Computed density and mean nearest-neighbour distance of crystals that contain silicon

We look at 6 crystals that contain silicon in this table. The density and mean nearest-neighbour distance were calculated with MACE-MPA-0, using MACE. The column for mean atomic mass needs no calculation. The formula gives it directly.

| crystal | structure | mean atomic mass (u) | density (g/cm³) | mean nearest-neighbour distance (Å) |
|---|---|---|---|---|
| SiGeO4 | Pmma | 27.45 | 2.4 | 1.65 |
| HfTiSi2O8 | I-4m2 | 34.21 | 5.4 | 1.71 |
| La2Si2O7 | C2/m | 40.54 | 4.5 | 1.79 |
| Ni3PdSiGe3 | Pm | 66.06 | 7.8 | 2.37 |
| Mn3Si | Fm-3m | 48.22 | 7.4 | 2.42 |
| ZrHf3Si4 | Pc | 92.38 | 8.9 | 2.57 |

Crystals with a higher mean atomic mass tend to have a larger mean nearest-neighbour distance as well. Take Ni3PdSiGe3 and Mn3Si. The mean atomic mass of Ni3PdSiGe3 is higher, 66.06 u against 48.22 u. But its mean nearest-neighbour distance is smaller, 2.37 Å against 2.42 Å. ZrHf3Si4 has the largest mean nearest-neighbour distance in the table, at 2.57 Å. SiGeO4 has the smallest mean nearest-neighbour distance, at 1.65 Å.